Minimum direct gap, mean nearest-neighbour distance and electron affinity of films with (11-20) faces that contain oxygen: calculated values

Calculated values of the minimum direct gap, mean nearest-neighbour distance and electron affinity are reported here for 6 films with (11-20) faces that contain oxygen. All calculations were carried out in the unnamed plane-wave code at the r2SCAN level.

```
crystal          crystal structure   film  minimum direct gap (eV)  mean nearest-neighbour distance (Å)  electron affinity (eV)
InCuO2(11-20)                 R-3m  9.9 Å                    0.482                                 1.90                     4.0
In2O3(11-20)                  R-3c  8.3 Å                    1.137                                 2.09                     5.7
ScAlMgO4(11-20)                R3m  6.5 Å                    4.374                                 1.88                     1.7
CuScO2(11-20)             P6_3/mmc  6.4 Å                    2.525                                 1.86                     1.8
SrTa2O6(11-20)               P-31m  5.3 Å                    4.937                                 1.94                     2.0
LiSbO3(11-20)                  R-3  7.8 Å                    2.730                                 1.95                     4.9
```

Of all entries, In2O3(11-20) has the largest electron affinity, at 5.7 eV, while ScAlMgO4(11-20) has the smallest, at 1.7 eV. Where the electron affinity is larger, the mean nearest-neighbour distance is mostly larger too. One exception is given by InCuO2(11-20), whose electron affinity (4.0 eV) is larger than that of SrTa2O6(11-20) (2.0 eV) while its mean nearest-neighbour distance (1.90 Å) is smaller than that of SrTa2O6(11-20) (1.94 Å).